## Table of maximum shift of a host atom and maximum gap near the Fermi level for point defects in crystals that contain indium

The table lists maximum shift of a host atom and maximum gap near the Fermi level for 12 point defects in crystals that contain indium. All values were calculated with r2SCAN+D3(BJ) in VASP 6.6.1.

```
crystal	crystal structure	defect	max. shift of a host atom (Å)	max. gap near the Fermi level (eV)
In2SeS	P-3m1	In vacancy (next to 1 In and 3 Se), cell of 31 atoms	1.281	0.33
Ga3InTe2S2	P3m1	S-on-Te antisite (site 1 of 2), cell of 32 atoms	0.109	0.42
Ga2In2Se3S	P3m1	Ga vacancy (site 1 of 2), cell of 31 atoms	0.576	0.60
In4Se3S	P3m1	S vacancy, cell of 31 atoms	0.220	0.62
Ga7InTe3Se5	P3m1	Te-on-Se antisite (site 1 of 5), cell of 48 atoms	0.100	0.66
In2TeSe	Pmn2_1	Se-on-Te antisite (site 1 of 2), cell of 32 atoms	0.074	0.68
GaInSe2	P3m1	Ga-on-In antisite (site 3 of 3), cell of 36 atoms	0.168	0.96
GaIn3Se3S	P3m1	Ga interstitial, cell of 33 atoms	0.266	1.02
Ga3InS4	P3m1	Ga vacancy (site 2 of 3), cell of 31 atoms	0.690	1.02
InSe	R3m	In vacancy (site 2 of 2), cell of 27 atoms	1.340	1.03
ZnIn2S4	R3m	Zn-on-In antisite (4-fold site), cell of 28 atoms	0.203	1.46
GaInS2	P-6m2	Li interstitial, cell of 33 atoms	0.087	1.54
```

At 1.340 Å, the In vacancy in InSe has the largest maximum shift of a host atom in the table. At the other end stands the Se-on-Te antisite in In2TeSe, with 0.074 Å. The maximum gap near the Fermi level does not follow the maximum shift of a host atom in any clear way here. The mean maximum shift of a host atom is 0.094 Å for crystals that contain tellurium. There are 3 of them. The remaining crystals average 0.537 Å.